### Calculated lattice parameter c and Young's modulus for crystals of space group P-1

The table lists lattice parameter c and Young's modulus for 16 crystals of space group P-1. All values were calculated with rigid-ion Morse in LAMMPS.

```
crystal,c (Å),Young's modulus (GPa)
SiGe2SnO8,5.3487,366.6
ZrSi2GeO8,5.2448,356.4
Si2GeSnO8,5.2332,354.2
Ti2GeSnO8,5.4811,339.2
ZrGe2SnO8,4.9845,338.9
ZrSiGeSnO8,5.4721,336.2
SiGeSn2O8,5.4469,335.3
TiSiSn2O8,5.4948,316.6
ZrTiSiSnO8,5.5117,315.5
Zr2SiSnO8,5.5644,308.1
Al2SiO5,7.8269,289.4
Li2TiCoO4,5.8638,177.2
ZnGe2O5,6.9851,172.1
BaGe2O5,7.1967,154.2
MgGe2O5,6.9139,153.6
Li4GeO4,7.6724,85.6
```

Al2SiO5 has the largest lattice parameter c, at 7.8269 Å. ZrGe2SnO8 has the smallest, at 4.9845 Å. As a rule, a higher Young's modulus comes with a smaller lattice parameter c. The rule is not strict. Al2SiO5 and MgGe2O5 are one exception. The Young's modulus of Al2SiO5 is higher (289.4 GPa against 153.6 GPa). But its lattice parameter c is larger (7.8269 Å against 6.9139 Å).